Mean nearest-neighbour distance and formation energy of crystals that contain vanadium: calculated values

Calculated values of the mean nearest-neighbour distance and formation energy are reported here for 10 crystals that contain vanadium. All calculations were carried out in VASP at the rev-vdW-DF2 level.

| crystal | structure | mean nearest-neighbour distance (Å) | formation energy (eV/atom) |
|---|---|---|---|
| VSn2Se6 | P-3m1 | 2.67 | −0.40 |
| VCl3 | R-3 | 2.37 | −1.41 |
| V2GeSnC2 | P3m1 | 2.10 | 0.29 |
| V2Ge2O5 | P-3m1 | 2.06 | −1.73 |
| Zr2HfVO8 | P3m1 | 2.07 | −3.10 |
| VW3Se8 | Imm2 | 2.52 | −0.58 |
| VGe2Sb | P3m1 | 2.58 | 0.30 |
| VMo3Te7S | P3m1 | 2.67 | −0.33 |
| Ti2TaVSi8 | C222 | 2.51 | −0.50 |
| VPtS4 | P2/m | 2.38 | −0.65 |

The lowest formation energy was calculated for Zr2HfVO8 and the highest for VGe2Sb, with values of −3.10 eV/atom and 0.30 eV/atom respectively. Crystals with a higher formation energy tend to have a larger mean nearest-neighbour distance as well. Against the trend, a higher formation energy is found for V2GeSnC2 than for VW3Se8 (0.29 eV/atom and −0.58 eV/atom), whereas the mean nearest-neighbour distance of V2GeSnC2 is smaller: 2.10 Å, compared with 2.52 Å.